Calculated with CHGNet 0.3.0 in the chgnet package, the distance to the site's neighbours and change in volume per atom of 9 point defects in crystals that contain silicon are collected in the table below.

| crystal | crystal structure | defect | mean distance to neighbours (Å) | change in volume (%) |
|---|---|---|---|---|
| SiC | zinc blende | 12.5% N | 1.9254 | -0.38 |
| SiGeO4 | P-42_1m | Ga-doped, cell of 24 atoms | 1.9572 | 0.91 |
| Si3N4 | P31c | Ce-doped, cell of 28 atoms | 2.1606 | 6.71 |
| Si5Sn | P-3m1 | 2.5% P | 2.3947 | -0.14 |
| Si2Ge3 | R3m | 5.56% P | 2.4124 | -0.50 |
| Si4Ge | R3m | 16.7% Ga | 2.4545 | 0.20 |
| CaSi2 | R-3m | Al-doped, cell of 24 atoms | 2.4916 | 0.88 |
| Si | Cmcm | Sb-doped, cell of 36 atoms | 2.6370 | 1.43 |
| ZrSi | Pnma | 12.5% Nb, −0.75% biaxial strain in the (010) plane | 2.7320 | -1.57 |

Change in volume per atom ranges from -1.57 % for ZrSi with 12.5% Nb up to 6.71 % for Ce-doped Si3N4. Across these crystals, distance to the site's neighbours shows no clear dependence on change in volume per atom.